**Table: reflectance at 589 nm, band gap, median optical transition energy and extinction coefficient at 193 nm, crystals of space group P4_2/mnm**

The table lists reflectance at 589 nm, band gap, median optical transition energy and extinction coefficient at 193 nm for 7 crystals of space group P4_2/mnm, all calculated with PBEsol in VASP.

\begin{tabular}{lrrrr}
\hline
crystal & reflectance at 589 nm (\%) & band gap (eV) & median optical transition energy (eV) & extinction coefficient at 193 nm \\
\hline
BeO & 7.5 & 7.05 & 13.693 & 0.000 \\
LiO & 6.6 & 3.10 & 9.285 & 0.074 \\
KO & 7.7 & 1.81 & 8.965 & 0.275 \\
NaO & 6.7 & 2.24 & 8.260 & 0.496 \\
BeS & 18.1 & 3.11 & 7.194 & 1.984 \\
In3Fe & 53.8 & 0.16 & 1.989 & 2.323 \\
In3Os & 46.5 & 0.37 & 2.765 & 2.522 \\
\hline
\end{tabular}

Where the band gap is larger, the median optical transition energy tends to be higher as well. Compare BeS with KO: BeS has the larger band gap (3.11 eV against 1.81 eV) but the lower median optical transition energy (7.194 eV against 8.965 eV). Of all entries, BeO shows the largest band gap (7.05 eV) and In3Fe the smallest (0.16 eV). Expect the PBEsol band gaps to be on the small side compared with measured ones.